# Computed band gap, Poisson's ratio and transverse speed of sound of crystals that contain oxygen

This record gives calculated band gap, Poisson's ratio and transverse speed of sound for 6 crystals that contain oxygen. The calculations were run in SIESTA 5.4.2 with AM05.

| crystal | band gap (eV) | Poisson's ratio | transverse speed of sound (km/s) |
|---|---|---|---|
| Li2TaSbO6 (R-3) | 2.7 | 0.2226 | 3.9 |
| Ba2TaAlO6 (Fm-3m) | 3.6 | 0.2371 | 3.8 |
| MgZnIn4O8 (F-43m) | 1.5 | 0.3181 | 3.0 |
| ZnCdSn2O6 (R3) | 1.1 | 0.3545 | 2.6 |
| BaSnO3 (R-3) | 2.6 | 0.3274 | 2.5 |
| Ba6GeSnO2 (Fm-3m) | 0.0 | 0.2236 | 2.2 |

A higher transverse speed of sound mostly went together with a larger band gap. Li2TaSbO6 and Ba2TaAlO6 went against this trend. Li2TaSbO6 had the higher transverse speed of sound of the two (3.9 km/s against 3.8 km/s), yet its band gap was smaller: 2.7 eV against 3.6 eV. The 3 crystals that contain tin had a mean band gap of 1.2 eV, the others one of 2.6 eV.